Gallium-doped crystals: substitution energy and change in volume per atom

Below, 9 gallium-doped crystals with their substitution energy and change in volume per atom, each value calculated at the PET-OMAD-S level in UPET.

| crystal | crystal structure | defect | substitution energy (eV) | change in volume (%) |
|---|---|---|---|---|
| PtSb | NiAs type | Ga-doped, cell of 32 atoms | 0.8 | 0.85 |
| ScAlN2 | R-3m | Ga-doped, cell of 28 atoms | 2.3 | 0.81 |
| MgZnO2 | C2 | Ga-doped, cell of 36 atoms | -0.2 | 0.62 |
| Zr2Si | I4/mcm | Ga-doped, cell of 24 atoms | 1.0 | 0.56 |
| MnAl12 | Im-3 | Ga-doped, cell of 26 atoms | 0.0 | -0.08 |
| Pd | fcc | Ga-doped, cell of 27 atoms | -2.1 | -0.26 |
| Pt | fcc | Ga-doped, cell of 27 atoms | -1.8 | -0.31 |
| CdNi3C | Pm-3m | Ga-doped, cell of 40 atoms | -0.7 | -0.74 |
| PbO2 | Pnma | Ga-doped, cell of 24 atoms | -0.6 | -2.24 |

The largest change in volume per atom in the table belongs to Ga-doped PtSb (0.85 %), the smallest to Ga-doped PbO2 (-2.24 %). There is a positive tendency between substitution energy and change in volume per atom. Where the substitution energy is higher, the change in volume per atom is mostly larger too. Ga-doped PbO2 and Ga-doped Pd do not fit the tendency. The substitution energy of Ga-doped PbO2 is higher (-0.6 eV against -2.1 eV), while its change in volume per atom is smaller (-2.24 % against -0.26 %). Only neutral defects are considered, and their energies take the pure elements as the source and sink of atoms.